This report covers 10 crystals of space group P6/mmm. Their volume per atom and density of states near the Fermi level were obtained from rSCAN calculations carried out with GPAW.

```
crystal,volume per atom (Å³),DOS within 0.2 eV of the Fermi level (states/eV per atom)
Li2La,27.21,0.97
Cu2Mo,12.80,0.87
TiCu2,12.98,0.67
LaCu2,20.65,0.60
YSi2,19.03,0.58
CaZn5,16.93,0.31
ScB2,9.99,0.28
HfC2,9.61,0.26
AlB2,8.41,0.12
HfB2,9.88,0.10
```

Li2La has the largest volume per atom in the table, at 27.21 Å³, and AlB2 has the smallest volume per atom, at 8.41 Å³. A higher density of states near the Fermi level is usually found in the crystals with a larger volume per atom, although not in every case.

An example that breaks the trend is YSi2, which has a larger volume per atom than Cu2Mo (19.03 Å³ and 12.80 Å³) but a density of states near the Fermi level that is lower (0.58 states/eV per atom and 0.87 states/eV per atom). For the 3 crystals that contain boron, the volume per atom averages 9.43 Å³, compared with 17.03 Å³ for all the others.